Band gaps of crystals of space group R-3m

FLEUR MaX-R8.1 calculations at the LDA (VWN) level gave the band gaps of the 8 crystals of space group R-3m listed here. Geometries were relaxed with PBEsol in a preceding step. The column for mean atomic mass is derived from the formula alone.

```
crystal,mean atomic mass (u),band gap (eV)
CuSbTe2,110.1,0.00
AlCuO2,30.6,1.98
Sr2N,63.1,0.00
MnCoNi6,58.3,0.00
GaCuO2,41.3,0.96
InCuO2,52.6,0.38
LiCu3O2,38.3,1.27
Ca4GaSb,58.6,0.00
```

As a rule, a larger band gap goes with a lower mean atomic mass in this table. The 4 crystals that contain oxygen have a mean band gap of 1.15 eV, the others one of 0.00 eV.